Computed density of states near the Fermi level and work function of films that contain hafnium

Using the unnamed code and HSE06, the density of states near the Fermi level and work function were calculated for 12 films that contain hafnium. The results are tabulated below. Before these calculations, all structures were relaxed with r2SCAN.

```json
[
  {"crystal": "HfCo4Ge6(001)", "crystal structure": "I-42m", "film": "12.8 Å", "DOS within 0.2 eV of the Fermi level (states/eV per atom)": 0.29, "work function (eV)": 5.10},
  {"crystal": "Hf4BiAsP2(11-20)", "crystal structure": "P-6m2", "film": "3.7 Å", "DOS within 0.2 eV of the Fermi level (states/eV per atom)": 0.38, "work function (eV)": 4.51},
  {"crystal": "HfB2(10-11)", "crystal structure": "P6/mmm", "film": "14.9 Å", "DOS within 0.2 eV of the Fermi level (states/eV per atom)": 0.14, "work function (eV)": 4.31},
  {"crystal": "HfGaNi(10-10)", "crystal structure": "P-62m", "film": "5.9 Å", "DOS within 0.2 eV of the Fermi level (states/eV per atom)": 0.66, "work function (eV)": 4.10},
  {"crystal": "Hf2TaSi2(100)", "crystal structure": "P4/mbm", "film": "13.6 Å", "DOS within 0.2 eV of the Fermi level (states/eV per atom)": 0.50, "work function (eV)": 3.96},
  {"crystal": "ZrHfSn(10-10)", "crystal structure": "P-62m", "film": "20.0 Å", "DOS within 0.2 eV of the Fermi level (states/eV per atom)": 0.48, "work function (eV)": 3.83},
  {"crystal": "Hf2In5(100)", "crystal structure": "P4/mbm", "film": "15.3 Å", "DOS within 0.2 eV of the Fermi level (states/eV per atom)": 0.54, "work function (eV)": 3.82},
  {"crystal": "Hf3Si2(101)", "crystal structure": "P4/mbm", "film": "8.0 Å", "DOS within 0.2 eV of the Fermi level (states/eV per atom)": 0.53, "work function (eV)": 3.76},
  {"crystal": "Hf2AlN(11-20)", "crystal structure": "P6_3/mmc", "film": "7.9 Å", "DOS within 0.2 eV of the Fermi level (states/eV per atom)": 0.40, "work function (eV)": 3.23},
  {"crystal": "Hf2Si(100)", "crystal structure": "I4/mcm", "film": "6.5 Å", "DOS within 0.2 eV of the Fermi level (states/eV per atom)": 0.47, "work function (eV)": 2.76},
  {"crystal": "HfTi4N4(001)", "crystal structure": "I4/m", "film": "8.4 Å", "DOS within 0.2 eV of the Fermi level (states/eV per atom)": 0.35, "work function (eV)": 2.64},
  {"crystal": "Y4HfN5(110)", "crystal structure": "I4/m", "film": "10.7 Å", "DOS within 0.2 eV of the Fermi level (states/eV per atom)": 0.24, "work function (eV)": 1.78}
]
```

Within this table, knowing the density of states near the Fermi level of a crystal gives little indication of its work function. Among the crystals listed, HfGaNi(10-10) has the highest density of states near the Fermi level, at 0.66 states/eV per atom, while HfB2(10-11) has the lowest, at 0.14 states/eV per atom.